### Table of elastic constant C44 and band gap for crystals of four elements

For 8 crystals of four elements, the elastic constant C44 and band gap were calculated with PBE in the unnamed plane-wave code and are given in the table.

```json
[
  {"crystal": "Sn2PbTe2Se", "structure": "P3m1", "C44 (GPa)": 5, "band gap (eV)": 0.219},
  {"crystal": "Cs2TlMoF6", "structure": "Fm-3m", "C44 (GPa)": 6, "band gap (eV)": 1.796},
  {"crystal": "Cs4RbCa2As3", "structure": "I4/mmm", "C44 (GPa)": 8, "band gap (eV)": 0.253},
  {"crystal": "Al2GaTlSb4", "structure": "P-4m2", "C44 (GPa)": 30, "band gap (eV)": 0.000},
  {"crystal": "TiIn2MoO6", "structure": "P4/mmm", "C44 (GPa)": 64, "band gap (eV)": 0.000},
  {"crystal": "Sr2HfNbO6", "structure": "P4/mmm", "C44 (GPa)": 65, "band gap (eV)": 0.000},
  {"crystal": "Ba2HfPbO6", "structure": "P4/mmm", "C44 (GPa)": 71, "band gap (eV)": 0.267},
  {"crystal": "ScAlIn2N4", "structure": "P-42m", "C44 (GPa)": 84, "band gap (eV)": 1.378}
]
```

Knowing the elastic constant C44 of a crystal in this table says little about its band gap. Averaged over the 3 crystals that contain oxygen, the band gap is 0.089 eV. For the remaining crystals it is 0.729 eV.

Measured band gaps are usually larger than those calculated with PBE.